**Calculated change in volume per atom and distance to the site's neighbours for hafnium-doped crystals that contain titanium**

This brief covers 8 hafnium-doped crystals that contain titanium. The change in volume per atom and distance to the site's neighbours in the table come from my PET-MAD-S 1.6 calculations in UPET 0.3.1.

```
crystal     crystal structure                      defect  change in volume (%)  mean distance to neighbours (Å)
Ti3WO8                   Cmmm  Hf-doped, cell of 24 atoms                   2.4                           2.0770
Ti3VSi4                  Pmmm  Hf-doped, cell of 32 atoms                   1.4                           2.8255
TiTa2NbC4                 R3m  Hf-doped, cell of 32 atoms                   1.2                           2.2552
Ti                        fcc  Hf-doped, cell of 27 atoms                   1.0                           2.9806
Ti2SiGe                P2_1/m  Hf-doped, cell of 32 atoms                   1.0                           2.6928
TiNbC2                   R-3m  Hf-doped, cell of 28 atoms                   0.7                           2.2616
ZrTi2N3                I4/mmm  Hf-doped, cell of 30 atoms                  −0.3                           2.1833
ZrTiSi2Ge2                 P2  Hf-doped, cell of 24 atoms                  −0.5                           2.8117
```

I find the largest distance to the site's neighbours for Hf-doped Ti (2.9806 Å) and the smallest for Hf-doped Ti3WO8 (2.0770 Å). In this table, the change in volume per atom and the distance to the site's neighbours show no clear relation. The crystals that contain silicon, 3 in number, average 2.7767 Å in distance to the site's neighbours, while the rest average 2.3515 Å.